**Minimum direct gaps for a set of crystals that contain sulfur**

The following 10 crystals that contain sulfur are listed with their minimum direct gaps, as calculated with PBE in the program GPAW 26.7.0. Before these calculations, the structures were relaxed with a different method, PBEsol. The mean atomic mass requires no calculation beyond the formula, so it is not a computed result.

```
crystal	minimum direct gap (eV)	mean atomic mass (u)
CdSO4 (I-4)	4.13	34.7
Mg5Cd3S8 (P-4)	2.50	44.7
Mg4TeSe2S (Pmm2)	2.04	51.9
ZnS (P6_422)	1.81	48.7
ZnPbS2 (P-4m2)	1.61	84.2
Sn2Se3S (C2)	1.24	84.4
GaCd2AgS4 (Pmn2_1)	1.12	66.3
CsY2CuS4 (Cmcm)	1.07	62.8
CdSnS2 (R-3m)	0.70	73.8
Ba2CaWS6 (I4/m)	0.55	69.1
```

Crystals with a higher mean atomic mass tend to have a smaller minimum direct gap. ZnPbS2 and CsY2CuS4 go against this tendency. The mean atomic mass of ZnPbS2 is higher (84.2 u against 62.8 u), while its minimum direct gap is larger: 1.61 eV against 1.07 eV. The largest minimum direct gap in the table belongs to CdSO4 (4.13 eV), the smallest to Ba2CaWS6 (0.55 eV).